Calculated gap between filled and empty levels and maximum atomic spin moment for point defects in crystals that contain silicon

For 7 point defects in crystals that contain silicon, the gap between filled and empty levels and maximum atomic spin moment were calculated with mBJ in VASP and are given in the table. All structures had been relaxed with HSE06 before the values were calculated.

```
crystal   crystal structure                                      defect  gap between filled and empty levels (eV)  max. spin moment of an atom (μB)
Si3N4                P6_3/m                  Pd-doped, cell of 42 atoms                                      0.92                              0.81
SiN2                   Pa-3                  Se-doped, cell of 24 atoms                                      1.08                              0.35
SiO2               P4_12_12                   H-doped, cell of 48 atoms                                      5.79                              0.35
MgSiN2               Pna2_1                  Ge-doped, cell of 32 atoms                                      1.40                              0.39
CdSiP2                I-42d                  Ti-doped, cell of 40 atoms                                      0.94                              1.38
Si3Sn3N8                 C2  Sn vacancy (site 2 of 2), cell of 27 atoms                                      1.90                              0.60
Si5SnN8                  Pm   N vacancy (site 4 of 8), cell of 27 atoms                                      0.91                              0.22
```

Sorting by the maximum atomic spin moment does not bring the gap between filled and empty levels into any recognisable order. A maximum atomic spin moment of 1.38 μB is calculated for Ti-doped CdSiP2, the largest value in the table. The smallest, 0.22 μB, belongs to the N vacancy in Si5SnN8.